### Calculated minimum direct gaps of crystals of three elements

Table entries give the minimum direct gaps for 14 crystals of three elements. These values come from AM05 calculations carried out in VASP 6.6.1. Each crystal structure had first been relaxed using PBE. The mean atomic mass is determined by the formula and does not depend on the calculations.

```
crystal             mean atomic mass (u)  minimum direct gap (eV)
Cs3RbF4 (Cmmm)                        70                      5.3
CaTi2O5 (Pmmn)                        27                      3.0
TaAlO4 (P-4m2)                        45                      2.9
ZrTiO4 (Pmmn)                         34                      2.2
RbBiO2 (C2/c)                         82                      2.2
Ge4Se5S3 (C2)                         65                      1.9
CsRbI8 (Pc)                          123                      1.8
Si2GeS6 (C222)                        36                      1.3
TaSbO5 (P2/m)                         55                      1.2
Ag3SbSe3 (R3c)                        97                      1.1
ScAgSe2 (I4_1/amd)                    78                      1.0
AlIn5P6 (Cm)                          66                      0.8
ScCuS2 (Pmn2_1)                       43                      0.7
AlCuS2 (Pmn2_1)                       39                      0.4
```

The minimum direct gap ranges from 0.4 eV for AlCuS2 to 5.3 eV for Cs3RbF4. The minimum direct gap does not follow the mean atomic mass in any evident way. Among the 3 entries that contain rubidium, the mean minimum direct gap is 3.1 eV. Among the other entries, it is 1.5 eV.